The table below lists the outward shift of the neighbours, defect formation energy and maximum shift of a host atom of 11 point defects in crystals that contain germanium, all calculated with MACE-MPA-0 in MACE 0.3.16.

```
crystal     crystal structure                                                                        defect  mean outward shift of neighbours (Å)  defect formation energy (eV)  max. shift of a host atom (Å)
Si5Ge5Sn2                P3m1                             Si-on-Ge antisite (site 2 of 5), cell of 36 atoms                                 -0.05                           0.1                          0.058
SiGe3O8                  Immm                             Si-on-Ge antisite (site 2 of 2), cell of 36 atoms                                 -0.08                          -2.8                          0.096
GeSnO4                   Cmmm                                                  Sn vacancy, cell of 23 atoms                                  0.04                          10.3                          0.161
SiGe                     Imm2  Ge-on-Si antisite, −1.2% biaxial strain in the (110) plane, cell of 32 atoms                                  0.05                          -0.1                          0.047
Ge2SiN4                 I-42d                                                  Ge vacancy, cell of 27 atoms                                  0.14                           7.1                          0.708
Si4Ge7Sn                 P3m1                             Si-on-Ge antisite (site 4 of 7), cell of 48 atoms                                 -0.05                           0.1                          0.056
SiGeSn2O8                Immm                           O vacancy (next to 1 Si and 2 Sn), cell of 23 atoms                                 -0.03                           4.2                          0.198
Ge7C                    P-43m                                                   C vacancy, cell of 31 atoms                                 -0.08                          -0.4                          0.080
Si4Ge3C                 P-43m                                                  Ge vacancy, cell of 31 atoms                                 -0.55                           1.3                          0.606
GeSnSb4Te8                P-1                                    Sb vacancy (site 1 of 2), cell of 27 atoms                                 -0.05                           0.4                          0.199
Si4GeSnN8                  Pm                                     N vacancy (site 7 of 8), cell of 27 atoms                                  0.02                           1.0                          0.196
```

Of all entries, the Ge vacancy in Ge2SiN4 shows the largest maximum shift of a host atom (0.708 Å). At the other end stands the Ge-on-Si antisite in SiGe, with 0.047 Å. Crystals with a larger maximum shift of a host atom tend to have a higher defect formation energy as well, although the trend is not without exceptions. A case that does not fit is the comparison of the Si-on-Ge antisite in SiGe3O8 (maximum shift of a host atom 0.096 Å, defect formation energy -2.8 eV) with the Si-on-Ge antisite in Si4Ge7Sn (maximum shift of a host atom 0.056 Å, defect formation energy 0.1 eV), where the larger maximum shift of a host atom is accompanied by a lower defect formation energy. The defects are neutral, and their energies refer to atoms exchanged with the pure elements.